This table collects calculated Young's modulus, transverse speed of sound, Poisson's ratio and longitudinal speed of sound for 12 crystals that contain oxygen. All values come from MACE-MPA-0 calculations carried out in MACE 0.3.16.

```
crystal             Young's modulus (GPa)  transverse speed of sound (km/s)  Poisson's ratio  longitudinal speed of sound (km/s)
Sr2LaRuO6 (R-3)                        96                               2.5            0.361                                 5.4
LaBiO4 (C2/c)                         125                               2.5            0.308                                 4.8
CaSO3 (Pnma)                           71                               3.1            0.307                                 5.9
Li4Ta3NbO12 (R3)                      186                               3.4            0.224                                 5.7
Sr3TaNb2O9 (P-3m1)                    197                               3.4            0.311                                 6.6
Al4B2O (Cm)                            77                               3.5            0.334                                 7.0
ZrGeO4 (Pc)                           188                               3.5            0.312                                 6.8
Ba2SrZr3O9 (Pmm2)                     200                               3.7            0.271                                 6.6
Ca6SiCO2 (Fm-3m)                      100                               4.0            0.231                                 6.8
Mg6ZnCdO8 (C2/m)                      209                               4.3            0.263                                 7.5
Sc3AlO6 (R-3)                         224                               4.7            0.291                                 8.7
AlGaB2O6 (R32)                        282                               5.2            0.263                                 9.2
```

Of the crystals listed, AlGaB2O6 has the highest Young's modulus, at 282 GPa, and CaSO3 the lowest, at 71 GPa. A higher Young's modulus generally goes with a higher transverse speed of sound in this table, with some exceptions. The tendency does not hold for Sr3TaNb2O9 and Ca6SiCO2. With a Young's modulus of 197 GPa, Sr3TaNb2O9 exceeds Ca6SiCO2 (100 GPa), while its transverse speed of sound of 3.4 km/s is lower than the 4.0 km/s of Ca6SiCO2.